For 7 crystals that contain oxygen, the table gives the mean nearest-neighbour distance and density as calculated with SevenNet-l3i5. The calculations were run in SevenNet.

```
crystal,structure,mean nearest-neighbour distance (Å),density (g/cm³)
TiO2,P6_422,1.824,2.2
LiNbO3,R3m,1.916,3.8
Zr3SiO8,P-43m,1.919,5.5
WMo2O9,Cmmm,1.926,4.6
BaSrSnO4,Cmc2_1,2.219,5.9
CsSrNbWO6,F-43m,2.220,7.0
CdO,wurtzite,2.229,6.2
```

As a general tendency, the density and the mean nearest-neighbour distance rise together: crystals whose density is higher usually have a larger mean nearest-neighbour distance. One exception is Zr3SiO8 compared with WMo2O9: its density is higher, 5.5 g/cm³ against 4.6 g/cm³, but its mean nearest-neighbour distance of 1.919 Å is smaller than the 1.926 Å of WMo2O9.